# Crystals that contain oxygen: minimum direct gaps

Below are the minimum direct gaps of 11 crystals that contain oxygen. The values are results of PBEsol0 calculations carried out with VASP. The calculations used crystal structures relaxed with LDA. The mean atomic mass depends only on the formula and is therefore not a calculated result.

```
crystal            mean atomic mass (u)  minimum direct gap (eV)
LaYSc2O6 (P-3m1)                   41.4                     5.69
SrZr2PbO6 (Fm-3m)                  57.3                     5.32
SrTi2PbO6 (Fm-3m)                  48.7                     4.12
SrHf2PbO6 (Fm-3m)                  74.8                     5.32
ZrGeO4 (P-4m2)                     38.0                     3.41
LaSc2BiO6 (P-3m1)                  53.4                     4.08
Li2MoSnO6 (R-3)                    32.5                     4.81
MgZnO2 (P-4m2)                     30.4                     4.42
GeSnO4 (Pmn2_1)                    42.6                     3.79
SiGeO4 (Pmn2_1)                    27.5                     5.97
Li2TiMoO6 (R-3)                    25.4                     3.82
```

Comparing the mean atomic mass with the minimum direct gap for these crystals gives no clear relation. The largest minimum direct gap in the table is that of SiGeO4, 5.97 eV, and the smallest is that of ZrGeO4, 3.41 eV. These results do not indicate whether every listed crystal can be made. Some of the crystals exist only on paper.